The table below lists the elastic constant C13 and Debye temperature of 12 crystals of space group R-3, which I calculated with SevenNet-0 in SevenNet. Calculations of this kind did not show whether all of these crystals can be made, and some of them exist only on paper.

| crystal | C13 (GPa) | elastic Debye temperature (K) |
|---|---|---|
| NaAuC2N2 | 22 | 180.3 |
| La2HfPbO6 | 34 | 289.8 |
| La2ZrPbO6 | 41 | 317.6 |
| La2TiPbO6 | 45 | 310.1 |
| La3Au4 | 56 | 132.9 |
| Li2NbVO6 | 81 | 637.0 |
| CdSnO3 | 89 | 337.8 |
| BaSbO3 | 94 | 368.2 |
| YAlO3 | 97 | 552.2 |
| MnNiO3 | 101 | 522.6 |
| Li2TaPO6 | 151 | 698.2 |
| Ir3RuO8 | 206 | 450.3 |

Of all the crystals in the table, Li2TaPO6 came out with the highest Debye temperature, 698.2 K, while La3Au4 came out with the lowest Debye temperature, 132.9 K. There was a general tendency for a higher Debye temperature to go with a higher elastic constant C13. One exception was Li2NbVO6: its Debye temperature was higher than that of Ir3RuO8 (637.0 K against 450.3 K), yet its elastic constant C13 was lower (81 GPa against 206 GPa). Down one group, the Debye temperature did not move consistently in one direction, as the series La2TiPbO6 310.1 K, La2ZrPbO6 317.6 K, La2HfPbO6 289.8 K showed.